Films with (11-20) faces: band gap and ionisation energy

This entry gives band gap and ionisation energy for 16 films with (11-20) faces. The values come from PBE calculations in CP2K. Relaxation of the structures was done earlier, with r2SCAN.

```
crystal,crystal structure,film,band gap (eV),ionisation energy (eV)
SrAgAs(11-20),P6_3/mmc,8.9 Å,0.226,3.66
Ga4SbAsP2(11-20),R3m,6.1 Å,0.278,5.00
Rb2PtC2(11-20),P-3m1,8.2 Å,0.382,2.30
LiNbO2(11-20),P6_3/mmc,7.2 Å,0.415,3.04
Na2PdC2(11-20),P-3m1,6.7 Å,0.515,3.96
Rb2PdC2(11-20),P-3m1,10.7 Å,1.014,2.30
AlGaIn3Sb5(11-20),R3m,4.5 Å,1.170,4.85
GaIn2Sb2As(11-20),P3m1,4.4 Å,1.208,4.91
Cd2HgTeS2(11-20),P3m1,8.6 Å,1.266,5.38
CdPbSeS(11-20),P3m1,8.1 Å,1.451,5.37
Si2GeSn(11-20),P3m1,"8.2 Å, H-capped",1.455,4.55
GaIn4P5(11-20),R3m,4.1 Å,1.899,5.50
MgZnSe2(11-20),P3m1,10.4 Å,2.291,5.89
KYS2(11-20),R-3m,8.1 Å,2.502,4.71
MgCdS2(11-20),P3m1,6.1 Å,2.594,6.27
LuGaO3(11-20),R3c,10.8 Å,2.794,6.59
```

- Mean ionisation energy: 2.85 eV for the 3 crystals that contain carbon, 5.06 eV for the rest.
- The ionisation energy follows the band gap in most cases. A larger band gap tends to mean a higher ionisation energy.
- KYS2(11-20) goes against this: its band gap is larger than that of Cd2HgTeS2(11-20) (2.502 eV against 1.266 eV), yet its ionisation energy is lower (4.71 eV against 5.38 eV).